The table lists work function and density of states near the Fermi level for 6 films that contain barium, all calculated at the LDA level with PySCF 2.15.1. Before these calculations, all structures had been relaxed using PBEsol.

```
crystal         crystal structure                    film  work function (eV)  DOS within 0.2 eV of the Fermi level (states/eV per atom)
Ba2N(11-20)                  R-3m                   3.9 Å               1.647                                                        0.3
BaSi2(11-20)                P-3m1                   4.0 Å               3.554                                                        0.4
BaRu2AsP(101)                   –   8 Å, P at the surface               4.231                                                        0.8
BaRu2As2(101)                   –  8 Å, As at the surface               4.416                                                        1.0
BaRu2BiAs(101)                  –  8 Å, Bi at the surface               4.503                                                        1.0
BaRu2SbAs(101)                  –  8 Å, Sb at the surface               4.599                                                        1.0
```

A larger work function tends to come with a higher density of states near the Fermi level in this set. Of all entries, BaRu2SbAs(101) has the largest work function (4.599 eV) and Ba2N(11-20) the smallest (1.647 eV).